The table below collects the maximum shift of a host atom and outward shift of the neighbours of 14 point defects in crystals that contain silicon, all of which were calculated with PET-MAD-S 1.6 in UPET 0.3.1.

| crystal | crystal structure | defect | max. shift of a host atom (Å) | mean outward shift of neighbours (Å) |
|---|---|---|---|---|
| Si3Ge2 | Imm2 | Ge-on-Si antisite (site 4 of 6), cell of 30 atoms | 0.039 | 0.04 |
| SiGe7 | Cm | Ge-on-Si antisite, cell of 32 atoms | 0.045 | 0.04 |
| Ti3NbSi4 | Pmmm | Ti-on-Nb antisite, +1% biaxial strain in the (001) plane, cell of 32 atoms | 0.051 | -0.03 |
| TaWMo2Si8 | Pmmm | Ta-on-Si antisite (next to 4 Mo, 5 Si and 1 Ta), cell of 24 atoms | 0.052 | 0.04 |
| LuRu2Si2 | I4/mmm | Ru-on-Lu antisite, cell of 25 atoms | 0.082 | -0.01 |
| HfPdSi | Pnma | Pd vacancy, cell of 23 atoms | 0.103 | -0.03 |
| TiCoSi | P-62m | Co vacancy, cell of 26 atoms | 0.104 | 0.01 |
| Si4Ge5Sn | Cm | Sn-on-Ge antisite (site 4 of 5), cell of 30 atoms | 0.140 | 0.13 |
| LaIrSi3 | I4mm | Ir vacancy, cell of 24 atoms | 0.210 | -0.07 |
| SiSn | P3m1 | Si-on-Sn antisite (next to 4 Sn), cell of 24 atoms | 0.216 | -0.16 |
| PdPt3Si4 | Pm | Pd vacancy, cell of 31 atoms | 0.218 | -0.09 |
| SiGe | C2/c | Ge vacancy, cell of 31 atoms | 0.356 | -0.28 |
| SiGe6Sn | R3m | Si vacancy, cell of 31 atoms | 0.361 | -0.35 |
| Si5Ge2 | R3m | Ge vacancy (site 2 of 4), cell of 41 atoms | 2.239 | -0.61 |

On the whole, crystals with a larger outward shift of the neighbours tend to have a smaller maximum shift of a host atom, although the tendency is not without exceptions. The comparison between the Sn-on-Ge antisite in Si4Ge5Sn and the Ti-on-Nb antisite in Ti3NbSi4 does not fit this picture. The outward shift of the neighbours of the Sn-on-Ge antisite in Si4Ge5Sn is 0.13 Å, larger than the -0.03 Å of the Ti-on-Nb antisite in Ti3NbSi4, but the maximum shift of a host atom of the Sn-on-Ge antisite in Si4Ge5Sn is larger, at 0.140 Å compared with 0.051 Å. Of all the crystals listed, the Ge vacancy in Si5Ge2 shows the largest maximum shift of a host atom (2.239 Å), while the smallest maximum shift of a host atom belongs to the Ge-on-Si antisite in Si3Ge2 (0.039 Å).